### Table of minimum direct gap and lattice parameter a for crystals with the half-Heusler structure

The 12 crystals with the half-Heusler structure in the table are listed with their minimum direct gap and lattice parameter a. These were obtained from calculations with PBE in CP2K.

| crystal | minimum direct gap (eV) | a (Å) |
|---|---|---|
| ZnHF | 2.0 | 4.9705 |
| HfSO | 1.4 | 5.7129 |
| ScAuGe | 0.6 | 6.2779 |
| TiCoAs | 2.0 | 5.6162 |
| ZrPtSi | 2.0 | 6.1302 |
| CaHF | 5.1 | 5.4809 |
| TiRuTe | 1.0 | 6.1674 |
| CeSO | 0.5 | 6.1436 |
| LiZnP | 1.5 | 5.7561 |
| TiPtGe | 1.8 | 5.9980 |
| TiFeTe | 1.3 | 5.9098 |
| ScPdSb | 1.1 | 6.3991 |

The lattice parameter a tends to fall as the minimum direct gap rises. An exception: ZrPtSi, with a larger minimum direct gap than HfSO (2.0 eV against 1.4 eV), has a lattice parameter a of 6.1302 Å, which is larger than the 5.7129 Å of HfSO. In the table, CaHF has the largest minimum direct gap, at 5.1 eV, and CeSO has the smallest minimum direct gap, at 0.5 eV.